This table covers 20 crystals that contain palladium. Their elastic constant C12, transverse speed of sound, elastic constant C13 and Poisson's ratio were calculated in UPET 0.3.1 at the PET-OMat-S level.

| crystal | C12 (GPa) | transverse speed of sound (km/s) | C13 (GPa) | Poisson's ratio |
|---|---|---|---|---|
| FeNi2Pd (P4/mmm) | 132.22 | 2.978 | 133.84 | 0.286 |
| Mn5Co4Pd (P4/mmm) | 126.19 | 3.078 | 169.77 | 0.317 |
| NiPd (P4/nmm) | 117.50 | 2.482 | 159.73 | 0.339 |
| Lu2Pd2Sn (P4/mbm) | 73.05 | 1.851 | 70.60 | 0.323 |
| FeNiPdPt (R3m) | 130.92 | 2.352 | 125.53 | 0.331 |
| In3NiPd (P3m1) | 66.68 | 2.102 | 60.37 | 0.311 |
| Ti2ZnPd (P4mm) | 108.81 | 2.729 | 107.00 | 0.315 |
| Zr2FePd3 (R-3m) | 92.97 | 2.500 | 106.32 | 0.327 |
| Fe2PdPt (P4mm) | 88.62 | 1.697 | 170.39 | 0.400 |
| CuPd2Sb (P3m1) | 84.81 | 1.557 | 95.98 | 0.393 |
| PdO (P4_2/mmc) | 90.61 | 2.245 | 140.26 | 0.383 |
| AlPd3 (I4/mcm) | 86.56 | 2.163 | 128.09 | 0.369 |
| DyFePd4 (P-6m2) | 97.96 | 2.038 | 94.07 | 0.354 |
| Fe2Pd5Pt (P4/mmm) | 129.48 | 2.402 | 125.44 | 0.307 |
| V2NiPdSi2 (R3m) | 114.40 | 1.778 | 124.88 | 0.436 |
| Hf2Pd (I4/mmm) | 86.69 | 1.814 | 117.82 | 0.351 |
| HgPd (P4/mmm) | 88.06 | 1.502 | 101.35 | 0.371 |
| BaPd2Sb2 (P4/mmm) | 36.95 | 1.810 | 37.88 | 0.307 |
| HfZnPd6 (P4/mmm) | 134.77 | 2.150 | 136.21 | 0.344 |
| FeNi6Pd (P4/mmm) | 155.30 | 3.049 | 149.99 | 0.300 |

Of all entries, V2NiPdSi2 has the highest Poisson's ratio, at 0.436, and FeNi2Pd the lowest, at 0.286. Crystals with a higher transverse speed of sound tend to have a lower Poisson's ratio.

NiPd runs against this trend: its transverse speed of sound is higher than that of BaPd2Sb2 (2.482 km/s against 1.810 km/s), yet its Poisson's ratio, at 0.339, is higher than the 0.307 of BaPd2Sb2. A further case is PdO against Lu2Pd2Sn. With 2.245 km/s, PdO has the higher transverse speed of sound (against 1.851 km/s), but its Poisson's ratio is higher, at 0.383 compared with 0.323. The transverse speed of sound of V2NiPdSi2 is 1.778 km/s and that of BaPd2Sb2 is 1.810 km/s, nearly equal, but the Poisson's ratios differ clearly, 0.436 versus 0.307.